The table lists the formation energy, density and volume per atom of 15 crystals of space group P6_3mc that contain germanium, calculated with PET-OMat-S in UPET. Mean atomic masses follow directly from the formulas and are not calculation results.

| crystal | mean atomic mass (u) | formation energy (eV/atom) | density (g/cm³) | volume per atom (Å³) |
|---|---|---|---|---|
| Si2GeC3 | 27.5 | -0.041 | 4.135 | 11.033 |
| MoGe2C3 | 46.2 | 0.532 | 6.135 | 12.507 |
| Si3GeC2 | 30.2 | 0.184 | 3.805 | 13.157 |
| TaNiGe | 104.1 | -0.344 | 11.834 | 14.605 |
| Si2GeC | 35.2 | 0.343 | 3.811 | 15.340 |
| HfNiGe | 103.3 | -0.722 | 10.899 | 15.734 |
| Ge3C | 57.5 | 0.548 | 5.422 | 17.602 |
| ScAuGe | 104.9 | -0.729 | 9.160 | 19.007 |
| LiYGe | 56.2 | -0.719 | 4.640 | 20.099 |
| GeSn2C | 80.5 | 0.640 | 5.861 | 22.813 |
| SiGe3 | 61.5 | 0.019 | 4.466 | 22.864 |
| LaAuGe | 136.2 | -0.897 | 9.406 | 24.038 |
| GePb2C | 124.8 | 0.984 | 7.928 | 26.132 |
| Ge3Sn | 84.1 | 0.048 | 5.160 | 27.081 |
| Ge3Pb | 106.3 | 0.184 | 6.157 | 28.662 |

Values of density range from 3.805 g/cm³ for Si3GeC2 to 11.834 g/cm³ for TaNiGe. Across the table, a higher density and a higher mean atomic mass generally occur together. MoGe2C3 runs against this trend: its density is higher than that of SiGe3 (6.135 g/cm³ against 4.466 g/cm³), yet its mean atomic mass is lower (46.2 u against 61.5 u). The atoms in SiGe3 take up more room than those in MoGe2C3, at 22.864 Å³ per atom against 12.507 Å³. That is why SiGe3 is the less dense crystal despite its heavier atoms. For the 4 crystals that contain silicon, the mean density comes to 4.054 g/cm³. The other crystals average 7.509 g/cm³.